Calculated gap between filled and empty levels and outward shift of the neighbours for a set of point defects in crystals that contain sulfur

Calculations with PBEsol in the unnamed code provided the gap between filled and empty levels and outward shift of the neighbours of the 15 point defects in crystals that contain sulfur collected in the following table.

```
crystal,crystal structure,defect,gap between filled and empty levels (eV),mean outward shift of neighbours (Å)
ZrHf2Te2S4,–,"Hf vacancy, sheet, cell of 35 atoms",0.1,0.31
CoSbS,P2_13,"Sb-on-Co antisite, cell of 24 atoms",0.1,0.28
Hf3SnSe2S6,–,"S vacancy (next to 2 Hf and 1 Sn), sheet, cell of 35 atoms",0.5,0.20
Sn2TeS3,R-3m,"S vacancy, cell of 23 atoms",0.0,0.10
CeSO,P3m1,"S vacancy (site 3 of 3), cell of 35 atoms",0.0,0.08
Pb7TeSeS5,R3m,"Se-on-S antisite (site 3 of 5), cell of 42 atoms",0.2,0.06
SnPb5Se2S4,Cmmm,"Sn-on-Se antisite (site 1 of 2), cell of 24 atoms",0.0,0.02
W2MoS6,–,"Mo-on-S antisite (next to 2 Mo and 1 W), sheet, cell of 27 atoms",0.3,0.01
Pb3SeS2,Immm,"S vacancy, cell of 29 atoms",0.2,-0.03
CuIrGeS4,Imma,"Ir-on-Ge antisite, cell of 28 atoms",0.0,-0.06
Pb4Se3S,Pmmm,"Se-on-Pb antisite (site 3 of 3), cell of 32 atoms",0.0,-0.07
Cd4PbS5,C2/m,"S vacancy (next to 4 Cd and 2 Pb), cell of 29 atoms",0.2,-0.07
Zn2SeS,P3m1,"S vacancy (site 2 of 2), cell of 31 atoms",1.5,-0.10
Sb4Te2SeS3,–,"Te vacancy (6-fold site), sheet, cell of 19 atoms",0.0,-0.22
Zn2Cd2SeS3,P3m1,"S vacancy (next to 4 Cd), cell of 31 atoms",1.2,-0.38
```

Within this table, the outward shift of the neighbours and the gap between filled and empty levels show no clear relation to each other.